## A survey of crystals that contain antimony: computed densities of states near the Fermi level

The following table reports calculated values of the densities of states near the Fermi level for 20 crystals that contain antimony, obtained at the LDA level in SIESTA. All crystals were first relaxed at the r2SCAN level, and these structures were then used throughout. Mean atomic masses are included for reference and follow from the formulas rather than from any calculation.

```
crystal      structure  mean atomic mass (u)  DOS within 0.2 eV of the Fermi level (states/eV per atom)
Pt7Sb            Fm-3m                185.92                                                       1.13
Ir7Sb            Fm-3m                183.41                                                       0.79
Hg2GeSnSb3P         P1                123.60                                                       0.05
Bi4SbIO4          C2/m                114.86                                                       0.06
InPd2Sb         Pmn2_1                112.36                                                       0.29
Pd7Sb            Fm-3m                108.34                                                       1.24
GaInSb2           C222                107.02                                                       0.39
Nb3Sb2            R-3m                104.45                                                       0.69
Zr2AlRh4Sb        R-3m                 92.85                                                       0.42
Ga2InB2Sb5         R3m                 88.47                                                       0.09
In3B2Sb3As2        R3m                 88.12                                                       0.22
Ga5Sb4N           Imm2                 84.97                                                       0.09
Al3GaSb4          Pmm2                 79.71                                                       0.55
Cu3SbSe4         I-42m                 78.54                                                       0.31
GaB2Sb3           P3m1                 76.10                                                       0.07
Sb4PIO4           C2/m                 70.89                                                       0.03
V3Sb             Pm-3n                 68.65                                                       0.69
Ni7Sb            Fm-3m                 66.58                                                       1.44
Ti3Sb            Pm-3n                 66.34                                                       1.73
Ti6GaSb          P-6m2                 59.84                                                       1.03
```

At one end of the range of densities of states near the Fermi level stands Ti3Sb with 1.73 states/eV per atom, at the other Sb4PIO4 with 0.03 states/eV per atom. Knowing the mean atomic mass of a crystal in this set says little about its density of states near the Fermi level, since the two vary without any evident pattern. Along the series Ni7Sb 1.44 states/eV per atom, Pd7Sb 1.24 states/eV per atom, Pt7Sb 1.13 states/eV per atom, where only one element changes down a group of the periodic table, the density of states near the Fermi level falls at every step. The 3 crystals that contain boron have a mean density of states near the Fermi level of 0.13 states/eV per atom, compared with 0.64 states/eV per atom for the remainder. Although the mean atomic masses of Pd7Sb (108.34 u) and GaInSb2 (107.02 u) are almost equal, their densities of states near the Fermi level differ markedly, at 1.24 states/eV per atom and 0.39 states/eV per atom.